Using VASP at the PBEsol level, the band gap and density were obtained for 13 crystals of space group Cm that contain tellurium. They are listed below.

| crystal | band gap (eV) | density (g/cm³) |
|---|---|---|
| Mg3HgTe2S2 | 0.77 | 4.4 |
| ZnCd5TeSe5 | 0.37 | 5.7 |
| Cd3HgTe4 | 0.22 | 6.3 |
| In3SbTe5Se | 0.00 | 6.6 |
| GaIn3Te3Se | 0.00 | 6.7 |
| Cd3Hg3Te3Se2S | 0.00 | 6.8 |
| Zn3CdHg4Te8 | 0.00 | 6.9 |
| AlGa2Au3Te6 | 0.00 | 7.0 |
| ZnCdHg4Te6 | 0.00 | 7.2 |
| ZnHg3Te2SeS | 0.00 | 7.4 |
| Nb5TeSeS2 | 0.00 | 7.5 |
| Tl2Bi2Te3Se | 0.20 | 8.2 |
| Pb2TeSe | 0.43 | 8.4 |

In this table the density and the band gap show no clear relation. The highest density belongs to Pb2TeSe (8.4 g/cm³) and the lowest to Mg3HgTe2S2 (4.4 g/cm³).